Computed mean nearest-neighbour distance and surface energy of films that contain lithium

Here 8 films that contain lithium appear with their mean nearest-neighbour distance and surface energy, each computed with PET-OMAD-S using UPET.

| crystal | crystal structure | film | mean nearest-neighbour distance (Å) | surface energy (J/m²) |
|---|---|---|---|---|
| Li4Ag2PbBi(11-20) | R3m | 9.4 Å | 2.763 | 0.49 |
| LiGe(110) | I4_1/a | 3.5 Å | 2.597 | 0.59 |
| Li3GaIn(11-20) | R3m | 4.5 Å | 2.712 | 0.64 |
| LiAuSn2(10-10) | P-3m1 | 14.9 Å | 2.697 | 0.65 |
| LiCd(110) | Fd-3m | 9.2 Å | 2.799 | 0.73 |
| Li2VO2F(110) | C2/m | 7.9 Å | 1.905 | 1.17 |
| BaLi4N2(110) | I4_1/amd | 4.1 Å | 1.974 | 1.17 |
| LiSi2N3(110) | Cmc2_1 | 13.8 Å | 1.753 | 1.75 |

LiSi2N3(110) has the highest surface energy in the table, 1.75 J/m², and Li4Ag2PbBi(11-20) the lowest, 0.49 J/m². The mean nearest-neighbour distance and the surface energy largely move in opposite directions. LiCd(110) breaks the pattern relative to LiGe(110). Its mean nearest-neighbour distance is larger (2.799 Å against 2.597 Å), and still its surface energy is higher (0.73 J/m² against 0.59 J/m²).